This section collects minimum direct gap, ionisation energy and electron affinity for 13 films with (11-20) faces. All values are my own r2SCAN+D3(BJ) results from VASP. The geometries come from a prior relaxation with PBEsol.

```
crystal            crystal structure                    film  minimum direct gap (eV)  ionisation energy (eV)  electron affinity (eV)
MgSnN2(11-20)                    R3m                   5.1 Å                      0.4                   5.098                   4.771
InCuO2(11-20)               P6_3/mmc                   5.0 Å                      0.5                   4.584                   4.111
CdO(11-20)                  wurtzite                   7.3 Å                      1.0                   6.108                   5.096
Cd4SbPCl2(11-20)                   –  9 Å, Sb at the surface                      1.1                   5.222                   4.142
Cd2PCl(11-20)                      –   9 Å, P at the surface                      1.2                   5.499                   4.270
Al3GaSb4(11-20)                  R3m                   8.7 Å                      1.4                   5.003                   4.122
SiGeSn2(11-20)                   R3m         6.4 Å, H-capped                      1.6                   4.795                   3.346
Sr2PH(11-20)                    P3m1                   8.8 Å                      1.6                   3.341                   1.731
In3As2N(11-20)                  P3m1                   4.0 Å                      1.8                   5.501                   3.721
AlAs(11-20)                 wurtzite                   8.0 Å                      2.0                   5.812                   3.821
NaBiS2(11-20)                   R-3m                   8.0 Å                      2.3                   4.919                   2.804
Na2Li2TeSe(11-20)                R3m                   4.7 Å                      3.0                   4.553                   1.659
Zn2TeS(11-20)                   P3m1                   4.0 Å                      3.4                   6.104                   2.675
```

Zn2TeS(11-20) has the largest minimum direct gap in the table, at 3.4 eV, and MgSnN2(11-20) the smallest, at 0.4 eV. Crystals with a larger electron affinity mostly have a smaller minimum direct gap. Cd2PCl(11-20) goes against this. Its electron affinity is larger than that of InCuO2(11-20) (4.270 eV against 4.111 eV), yet its minimum direct gap is larger (1.2 eV against 0.5 eV). Another case I noted: the electron affinity of AlAs(11-20) is larger than that of Sr2PH(11-20) (3.821 eV and 1.731 eV), while its minimum direct gap, at 2.0 eV, is larger than the 1.6 eV I obtained for Sr2PH(11-20).